### Survey of Poisson's ratio, formation energy and shear modulus across crystals of space group C2/m

The table below gives the Poisson's ratio, formation energy and shear modulus of 11 crystals of space group C2/m, calculated with PET-MAD-S 1.6 in UPET.

| crystal | Poisson's ratio | formation energy (eV/atom) | shear modulus (GPa) |
|---|---|---|---|
| AgSbS3 | 0.28 | -0.09 | 7.5 |
| ReGe2 | 0.24 | 0.03 | 83.9 |
| Mg5Al2 | 0.27 | 0.01 | 24.8 |
| Mg6Te4SeS | 0.22 | -1.15 | 35.4 |
| TaMo5N6 | 0.26 | -0.62 | 157.8 |
| Ba4P2ClF | 0.27 | -2.12 | 15.2 |
| In4TeS3 | 0.25 | -0.62 | 16.5 |
| Pb5Te4Se | 0.28 | -0.55 | 20.3 |
| K2BiSbTe4 | 0.27 | -0.69 | 13.7 |
| Sc4GaN5 | 0.22 | -1.80 | 142.5 |
| TiW2SnS8 | 0.23 | -0.82 | 30.2 |

The shear modulus ranges from 7.5 GPa for AgSbS3 up to 157.8 GPa for TaMo5N6. There is a general tendency for the shear modulus to be lower where the Poisson's ratio is higher, although the pattern is not strict. One departure from the trend involves TaMo5N6 and Mg6Te4SeS. The Poisson's ratio is 0.26 for TaMo5N6 and 0.22 for Mg6Te4SeS, whereas the shear modulus is 157.8 GPa and 35.4 GPa respectively, so the shear modulus of TaMo5N6 is higher despite its higher Poisson's ratio.